This table gives 12 crystals that contain oxygen with their net spin moments per atom, calculated in VASP with r2SCAN. All structures had been relaxed with PBE+U before these calculations. The mean atomic mass column comes from the formula, not from the calculations.

| crystal | mean atomic mass (u) | net moment per atom (μB) |
|---|---|---|
| Fe11CuO17 (Cm) | 32.8 | 0.52 |
| Sr6Cr2Rh3O15 (R32) | 45.3 | 0.12 |
| CaNi2SiO6 (Cc) | 28.2 | 0.00 |
| Cs6Mn2O7 (P2_1/c) | 68.0 | 0.00 |
| Rb3K3NiO4 (P6_3mc) | 45.1 | 0.18 |
| CaCr3O7 (Pmmn) | 28.0 | 0.55 |
| Rb2K2V2O5 (P2_1/c) | 39.2 | 0.00 |
| Ba2CoRuO6 (P3m1) | 53.1 | 0.56 |
| Cr3AgO6 (C2/m) | 36.0 | 0.70 |
| Co2WMoO8 (C2/m) | 43.8 | 0.50 |
| RbNi2O3 (P-1) | 41.8 | 0.14 |
| ScZnCr3O8 (P6_3mc) | 30.3 | 0.54 |

Crystals that contain rubidium (3 of them) average 0.11 μB in net spin moment per atom. The others average 0.39 μB. Sorting by net spin moment per atom gives no clear trend in mean atomic mass.